**Crystals of space group P2/m, with calculated Drude plasma energy, bulk modulus and maximum zone-centre phonon frequency without LO shift**

Calculations with r2SCAN in the unnamed plane-wave code gave the Drude plasma energy, bulk modulus and maximum zone-centre phonon frequency without LO shift shown here. The table contains 9 crystals of space group P2/m.

\begin{tabular}{lrrr}
\hline
crystal & Drude plasma energy (eV) & bulk modulus (GPa) & max. phonon at Γ, no LO shift (cm⁻¹) \\
\hline
Al5Cu & 9.469 & 101 & 360 \\
Al5Ag & 8.967 & 95 & 332 \\
WMo3 & 8.156 & 284 & 265 \\
TaNbMo2 & 7.624 & 230 & 240 \\
NbMo3 & 7.499 & 248 & 260 \\
NbWMo2 & 7.126 & 259 & 259 \\
TiNbMo2 & 6.556 & 201 & 274 \\
TiMo3 & 6.522 & 227 & 276 \\
Al5Co & 5.184 & 119 & 426 \\
\hline
\end{tabular}

The largest value of the bulk modulus is 284 GPa, for WMo3. The smallest is 95 GPa, for Al5Ag. As a rule, a higher maximum zone-centre phonon frequency without LO shift comes with a lower bulk modulus. The trend is clear but not strict. WMo3 and TaNbMo2 go against this tendency. WMo3 has the higher maximum zone-centre phonon frequency without LO shift of the two (265 cm⁻¹ against 240 cm⁻¹). Yet its bulk modulus is higher (284 GPa against 230 GPa).